Mean nearest-neighbour distance, density of states near the Fermi level and work function of films with (110) faces that contain rhodium

We calculated the mean nearest-neighbour distance, density of states near the Fermi level and work function for 13 films with (110) faces that contain rhodium, using PBEsol in GPAW 26.7.0, and collected the results in the table that follows.

| crystal | crystal structure | film | mean nearest-neighbour distance (Å) | DOS within 0.2 eV of the Fermi level (states/eV per atom) | work function (eV) |
|---|---|---|---|---|---|
| MnRh(110) | CsCl type | 6.3 Å | 2.5424 | 1.22 | 4.714 |
| FeRh(110) | CsCl type | 10.5 Å | 2.5408 | 0.90 | 4.932 |
| Zr2Fe3Rh5(110) | – | 10 Å, Zr at the surface | 2.5694 | 1.03 | 3.954 |
| YRh(110) | CsCl type | 12.0 Å | 2.8673 | 0.65 | 3.644 |
| PdPtRh2(110) | – | 8 Å, Pt at the surface | 2.6677 | 1.95 | 5.505 |
| Rh(110) | – | 8 Å, Rh at the surface | 2.5758 | 1.64 | 4.589 |
| NiRh2(110) | – | 8 Å, Ni at the surface | 2.4787 | 1.69 | 4.713 |
| AgPdRh2(110) | – | 8 Å, Ag at the surface | 2.6431 | 1.67 | 5.045 |
| MnRh2Sn(110) | Heusler | 4.4 Å | 2.5961 | 0.75 | 4.649 |
| FePdRh2(110) | – | 8 Å, Fe at the surface | 2.5793 | 1.37 | 4.869 |
| In2Fe3Rh5(110) | – | 10 Å, In at the surface | 2.5489 | 0.72 | 4.424 |
| Al2CuRh(110) | P4/mmm | 6.3 Å | 2.5415 | 0.44 | 4.745 |
| PdRh(110) | – | 8 Å, Pd at the surface | 2.6501 | 1.77 | 5.203 |

YRh(110) comes out with the largest mean nearest-neighbour distance in the table, 2.8673 Å, while NiRh2(110) has the smallest, 2.4787 Å. Sorting by mean nearest-neighbour distance leaves the densities of states near the Fermi level scattered, so for this set there is no clear link between them. The mean nearest-neighbour distance of Zr2Fe3Rh5(110) is 2.5694 Å and that of Rh(110) is 2.5758 Å, about the same. Their densities of states near the Fermi level, though, come out quite different: 1.03 states/eV per atom and 1.64 states/eV per atom.